# Calculated density and volume per atom of crystals that contain aluminium

I calculated the density and volume per atom of 15 crystals that contain aluminium with PET-OMAD-S, using UPET, and put the results in the table below. The mean atomic mass column comes straight from the chemical formula, not from the calculations.

| crystal | structure | density (g/cm³) | volume per atom (Å³) | mean atomic mass (u) |
|---|---|---|---|---|
| AlAgTe2 | I-42d | 5.4 | 30.01 | 97.51 |
| AlGaIn2Sb3As | Pm | 5.3 | 30.01 | 95.82 |
| ScAl2InAs4 | P3m1 | 4.2 | 25.35 | 64.18 |
| Al2In2AsP3 | Fmm2 | 4.0 | 23.38 | 56.43 |
| AlGa2In2P5 | I-4m2 | 4.1 | 22.21 | 55.09 |
| AlGaCu2Se4 | I-4 | 5.2 | 21.39 | 67.46 |
| GaAlAs2 | P4/mmm | 5.6 | 18.34 | 61.64 |
| Al4Pt | Ccce | 5.8 | 17.33 | 60.60 |
| TiAl8CuRh2 | Cmmm | 4.3 | 17.18 | 44.42 |
| AlGaB2P4 | P3m1 | 3.2 | 15.62 | 30.28 |
| Ti6AlNi | Pm-3 | 5.1 | 15.21 | 46.61 |
| Al2InNi3 | P-3m1 | 7.4 | 12.90 | 57.48 |
| AlAgO2 | P6_3/mmc | 6.3 | 10.97 | 41.71 |
| Ti2V2AlN3 | P6_3mc | 5.3 | 10.47 | 33.33 |
| ScAlN2 | C2 | 4.2 | 9.81 | 24.99 |

- I get a mean volume per atom of 24.27 Å³ for the 4 crystals that contain arsenic and 16.65 Å³ for all others.
- Crystals with a larger volume per atom mostly have a higher mean atomic mass as well, though not in every case.
- I'd point to Al2In2AsP3 and GaAlAs2 as one exception. The volume per atom is 23.38 Å³ for Al2In2AsP3 and 18.34 Å³ for GaAlAs2, while the mean atomic mass is 56.43 u for Al2In2AsP3 and 61.64 u for GaAlAs2, so the mean atomic mass of Al2In2AsP3 is lower despite its larger volume per atom.
- Likewise, AlGa2In2P5 has a larger volume per atom than Al4Pt (22.21 Å³ compared with 17.33 Å³), and still its mean atomic mass is lower, at 55.09 u compared with 60.60 u.